A table of density and volume per atom for crystals of two elements

Collected here are the density and volume per atom of 8 crystals of two elements, as obtained from PBE+D3(BJ) calculations in VASP. The mean atomic mass in the table is not a result of the calculations but follows from the formula.

```
crystal,density (g/cm³),mean atomic mass (u),volume per atom (Å³)
HfPd (CsCl type),13.3,142.5,17.76
BePd (CsCl type),8.8,57.7,10.84
NbAs (I4_1md),8.2,83.9,17.09
SrO (rock salt),5.0,51.8,17.16
CrO2 (P-6m2),4.5,28.0,10.27
TiO2 (rutile),4.2,26.6,10.47
Al32Si (Pm),2.8,27.0,16.10
C4N (Im-3m),2.7,12.4,7.64
```

The density spans from 2.7 g/cm³ for C4N up to 13.3 g/cm³ for HfPd. Where the mean atomic mass is higher, the density is mostly higher too. NbAs and BePd run against this tendency: the mean atomic mass of NbAs is higher (83.9 u against 57.7 u), yet its density is lower (8.2 g/cm³ against 8.8 g/cm³). The lower density of NbAs compared with BePd, in spite of its heavier atoms, comes from the larger space each atom takes up. With a volume per atom of 17.09 Å³ against 10.84 Å³, the volume term outweighs the mass term.